**Values of elastic constant C44 and Young's modulus for crystals of space group P3_221**

The table lists elastic constant C44 and Young's modulus for 6 crystals of space group P3_221. All values were calculated with PBE in the unnamed plane-wave code.

```
crystal  C44 (GPa)  Young's modulus (GPa)
SiO2            52                   86.5
GeO2            33                   62.9
CdTe            17                   40.7
HgTe            11                   18.0
TiO2            11                   41.6
SnO2             8                   17.6
```

The table shows a tendency. As the elastic constant C44 grows, the Young's modulus mostly grows as well. One exception is CdTe. Its elastic constant C44 of 17 GPa exceeds the 11 GPa of TiO2. Its Young's modulus, 40.7 GPa, is nevertheless lower than the 41.6 GPa of TiO2. In the series SiO2 86.5 GPa, GeO2 62.9 GPa, SnO2 17.6 GPa, one element moves down a group. The Young's modulus drops with every step.